# Calculated lattice parameter c and Debye temperature for crystals of space group Pmmm

The table below lists lattice parameter c and Debye temperature for 11 crystals of space group Pmmm. All values were calculated with LDA in VASP.

```
crystal,c (Å),elastic Debye temperature (K)
YSc2AlN4,6.25,808
Sc2AlInN4,6.23,782
ScAl2InN4,6.09,808
BaSrTiSnO6,5.64,582
FeNi2Pt,5.17,391
TiTaSi2,4.44,417
TiNbSi2,4.43,467
TiMoSi2,4.37,525
VWSi2,4.34,456
HfVSi2,4.25,369
NbCoRuMo,3.93,400
```

Sorting by lattice parameter c roughly sorts by Debye temperature too. A larger lattice parameter c mostly means a higher Debye temperature. Compare FeNi2Pt and TiMoSi2. Lattice parameter c: 5.17 Å and 4.37 Å. Debye temperature: 391 K and 525 K. So FeNi2Pt has the larger lattice parameter c but the lower Debye temperature.